## Crystals that contain oxygen: effective electron mass and band gap

For 13 crystals that contain oxygen I ran LDA+U calculations in SIESTA. The table shows the resulting effective electron mass and band gap. The structures were relaxed beforehand with r2SCAN, not with the method used for these values. The mean atomic mass column comes straight from the chemical formula, not from the calculations.

| crystal | structure | electron mass (mₑ) | band gap (eV) | mean atomic mass (u) |
|---|---|---|---|---|
| Al2Cu2S3O | Pm | 0.3 | 0.9 | 37 |
| NbVMoO8 | Cm | 1.0 | 0.9 | 33 |
| SnO2 | P6_3/mmc | 0.2 | 1.2 | 50 |
| V2WMoO10 | P-4 | 1.4 | 1.5 | 39 |
| ZrTiPb2O6 | Pmm2 | 0.3 | 2.3 | 65 |
| TiO2 | I4_1/amd | 0.6 | 2.3 | 27 |
| GeO2 | P6_3/mmc | 0.3 | 2.5 | 35 |
| NiCO3 | R-3c | 2.5 | 2.8 | 24 |
| Sr2HfTiO6 | I4/m | 0.7 | 2.9 | 50 |
| SnSiO4 | I-4 | 0.9 | 3.4 | 35 |
| MnCO3 | R-3c | 1.3 | 3.5 | 23 |
| TiO2 | P6_3/mmc | 1.1 | 3.6 | 27 |
| SiO2 | P6_3/mmc | 3.3 | 6.0 | 20 |

I see a tendency for a larger effective electron mass to come with a lower mean atomic mass, with a few entries that don't follow it. It doesn't hold for every pair. For V2WMoO10 I get an effective electron mass of 1.4 mₑ and a mean atomic mass of 39 u, for TiO2 (I4_1/amd) an effective electron mass of 0.6 mₑ and a mean atomic mass of 27 u, so V2WMoO10 has the larger effective electron mass but its mean atomic mass is higher.

Another exception is Sr2HfTiO6: its effective electron mass is larger than that of GeO2 (0.7 mₑ against 0.3 mₑ), yet its mean atomic mass is higher (50 u against 35 u). SiO2 has the largest effective electron mass in the table at 3.3 mₑ, and SnO2 has the smallest effective electron mass at 0.2 mₑ. In the series SiO2 3.3 mₑ, GeO2 0.3 mₑ, SnO2 0.2 mₑ, where only one element changes down a group, the effective electron mass decreases each time.

I should add that a calculation like this does not show whether all of these crystals can be made, and some exist only on paper.